We calculate the density of states near the Fermi level and maximum atomic spin moment of 8 crystals that contain iron with r2SCAN+rVV10, running VASP 6.6.1, and collect the results in this table. A prior relaxation with PBEsol provides the crystal structures for these calculations. Unlike the other columns, the mean atomic mass follows from the formula rather than from the calculations.

```
crystal             DOS within 0.2 eV of the Fermi level (states/eV per atom)  max. spin moment of an atom (μB)  mean atomic mass (u)
MnFeNi5Pd (P4/mmm)                                                      0.487                             3.638                 63.83
AlFeCu3Pd3 (P-4m2)                                                      0.524                             3.359                 74.09
CsFeSb (P4/nmm)                                                         0.618                             2.847                103.50
Fe2Co3Ag3 (P4mm)                                                        0.629                             3.133                 76.51
Fe4SbAs (P4mm)                                                          0.711                             2.777                 70.01
MnFeCo3Ni3 (P-4m2)                                                      0.734                             3.437                 57.96
FeCo (R-3m)                                                             0.745                             2.731                 57.39
Fe2Ni3 (R-3m)                                                           0.922                             2.755                 57.55
```

Fe2Ni3 has the highest density of states near the Fermi level in the table, at 0.922 states/eV per atom, and MnFeNi5Pd has the lowest, at 0.487 states/eV per atom. A higher density of states near the Fermi level generally goes with a smaller maximum atomic spin moment in this table. MnFeCo3Ni3 and CsFeSb run against this tendency: MnFeCo3Ni3 has the higher density of states near the Fermi level (0.734 states/eV per atom against 0.618 states/eV per atom), yet its maximum atomic spin moment is larger (3.437 μB against 2.847 μB).